Listed below are the longitudinal speed of sound and mean nearest-neighbour distance of 13 crystals of space group C2. All values were obtained from MACE-MPA-0 calculations in MACE 0.3.16.

| crystal | longitudinal speed of sound (km/s) | mean nearest-neighbour distance (Å) |
|---|---|---|
| AuPdSn4Bi4 | 2.01 | 2.887 |
| ZrSi2GeO8 | 3.67 | 1.674 |
| Cu4AgSn | 4.01 | 2.655 |
| Al2Ag2SO3 | 4.72 | 1.999 |
| Mg2SiSnAs4 | 4.75 | 2.489 |
| MgZn3Cd2O6 | 5.23 | 2.036 |
| SiSn3O8 | 5.44 | 1.906 |
| MgCdSi2As2P2 | 5.46 | 2.380 |
| Mg2Ge2AsP3 | 5.51 | 2.409 |
| LuYSc2Ta4O16 | 5.55 | 1.965 |
| Mg2SiSnP4 | 6.30 | 2.381 |
| Zr6NbGeO16 | 6.46 | 1.992 |
| Mo3Si4Ge2 | 7.54 | 2.573 |

The largest mean nearest-neighbour distance in the table is found for AuPdSn4Bi4, with 2.887 Å. The smallest mean nearest-neighbour distance is that of ZrSi2GeO8, with 1.674 Å. The data give no indication of a systematic dependence of the mean nearest-neighbour distance on the longitudinal speed of sound. Although the longitudinal speed of sound of SiSn3O8 (5.44 km/s) is close to that of Mg2Ge2AsP3 (5.51 km/s), their mean nearest-neighbour distance differs markedly: 1.906 Å against 2.409 Å.